### Crystals with the Heusler structure: elastic constant C12, lattice parameter a and shear modulus

Let us work through a set of 11 crystals with the Heusler structure. Their elastic constant C12, lattice parameter a and shear modulus were calculated with the unnamed code at the r2SCAN level and are listed below.

| crystal | C12 (GPa) | a (Å) | shear modulus (GPa) |
|---|---|---|---|
| AlNi2W | 218.0 | 5.863 | 58.4 |
| AlNi2Mo | 205.4 | 5.861 | 51.5 |
| TiAlNi2 | 152.7 | 5.847 | 73.7 |
| LiPd2Si | 137.7 | 5.904 | 46.8 |
| TiBeCo2 | 128.4 | 5.543 | 126.0 |
| Al2RhRu | 128.4 | 5.951 | 132.0 |
| LiGa2Rh | 115.6 | 6.007 | 41.4 |
| Mg2ZnAg | 57.3 | 6.566 | 29.3 |
| Ac2ZnSn | 39.6 | 8.034 | 18.2 |
| Ac2ZnGe | 37.8 | 7.796 | 22.4 |
| Ac2ZnPb | 37.6 | 8.106 | 17.0 |

If we sort by shear modulus, Al2RhRu comes out on top with 132.0 GPa and Ac2ZnPb ends up last with 17.0 GPa. In most rows, the lattice parameter a is smaller when the shear modulus is higher. This is a tendency rather than a strict rule.

Compare Al2RhRu and AlNi2Mo. Al2RhRu has the higher shear modulus, 132.0 GPa against 51.5 GPa. But its lattice parameter a, 5.951 Å, is larger than the 5.861 Å of AlNi2Mo. In the sequence Ac2ZnGe 22.4 GPa, Ac2ZnSn 18.2 GPa, Ac2ZnPb 17.0 GPa, only one element is replaced by the next one down its group, and each step lowers the shear modulus.